### Table of ionisation energy and mean nearest-neighbour distance for films with (110) faces

For 9 films with (110) faces, the ionisation energy and mean nearest-neighbour distance were calculated with PBE using GPAW 26.7.0, and the results are given below.

| crystal | crystal structure | film | ionisation energy (eV) | mean nearest-neighbour distance (Å) |
|---|---|---|---|---|
| Cs2PbCl6(110) | Fm-3m | 3.8 Å | 7.09 | 2.79 |
| InN(110) | zinc blende | 7.1 Å | 5.26 | 2.12 |
| AlP(110) | zinc blende | 11.7 Å | 5.73 | 2.36 |
| InAs(110) | zinc blende | 17.5 Å | 4.73 | 2.66 |
| GePbSe2(110) | P4/mmm | 11.9 Å | 4.45 | 2.71 |
| Cd2As2O7(110) | C2/m | 16.7 Å | 7.25 | 1.82 |
| NaCl(110) | rock salt | 12.1 Å | 6.29 | 2.76 |
| GePb(110) | zinc blende | 4.6 Å | 4.33 | 2.76 |
| TiPtGe(110) | half-Heusler | 4.2 Å | 4.27 | 2.48 |

At 7.25 eV, the ionisation energy of Cd2As2O7(110) is the highest in the table. The lowest is that of TiPtGe(110), at 4.27 eV. The ionisation energy and the mean nearest-neighbour distance show no clear relation in this table. Splitting the table gives a mean ionisation energy of 4.35 eV for the 3 crystals that contain germanium and 6.06 eV for all others.